**Crystals that contain tin and their calculated Debye temperature and shear modulus**

What follows is a table of 11 crystals that contain tin together with their Debye temperature and shear modulus, each value calculated with SevenNet-l3i5+D3(BJ) in SevenNet.

| crystal | structure | elastic Debye temperature (K) | shear modulus (GPa) |
|---|---|---|---|
| Na2SnO2 | P2_12_12_1 | 311.4 | 23.05 |
| TiSnO3 | P4mm | 367.8 | 37.04 |
| Mg3ZnSi2Sn2O12 | P1 | 470.4 | 46.13 |
| Hf2SiSnO8 | I-4m2 | 449.2 | 68.80 |
| GeSnBi2O7 | Imma | 407.5 | 69.02 |
| NaSn2BiO6 | P4/mmm | 447.1 | 71.73 |
| Ca4HfSn3O12 | P-1 | 530.8 | 80.95 |
| Ca2HfSnO6 | P2_1/c | 525.6 | 84.77 |
| Ge3Sn3N8 | Imm2 | 539.0 | 94.27 |
| SiGe2Sn3N8 | Cm | 579.5 | 102.93 |
| Si2GeSnO8 | Cmm2 | 784.7 | 139.19 |

Among all entries, Si2GeSnO8 shows the highest shear modulus and Na2SnO2 the lowest shear modulus, with values of 139.19 GPa and 23.05 GPa respectively. In general, a higher shear modulus goes along with a higher Debye temperature in these crystals, with some exceptions.

The comparison between GeSnBi2O7 and Mg3ZnSi2Sn2O12 departs from this pattern, since GeSnBi2O7 has the higher shear modulus, 69.02 GPa against 46.13 GPa, while its Debye temperature is lower, 407.5 K against 470.4 K. Averaged over the 4 crystals that contain germanium, the shear modulus is 101.35 GPa. For the rest of the table the mean is 58.92 GPa.